Computed elastic constant C11, density and Debye temperature across crystals of space group P4/nmm

The table below lists the elastic constant C11, density and Debye temperature of 11 crystals of space group P4/nmm, all calculated with PBEsol in GPAW 26.7.0.

```
crystal,C11 (GPa),density (g/cm³),elastic Debye temperature (K)
CsCdSb,42,5.8,135.8
BaClF,78,4.7,246.7
BaHgAsF,101,7.9,179.4
NaLiTe,52,3.6,232.7
NaCuSe,94,5.0,266.7
WSiAs,242,10.4,382.8
KMgBi,51,4.6,177.5
KNaTe,33,3.1,182.7
CsMgSb,48,4.4,170.7
KNaSe,35,2.5,219.3
VRuN,557,8.9,681.5
```

Looking at elastic constant C11 and density side by side, most crystals with a higher elastic constant C11 also show a higher density. One exception is NaLiTe. Its elastic constant C11 is higher than that of CsCdSb (52 GPa against 42 GPa), yet its density is lower (3.6 g/cm³ against 5.8 g/cm³). The elastic constant C11 spans from 33 GPa for KNaTe up to 557 GPa for VRuN.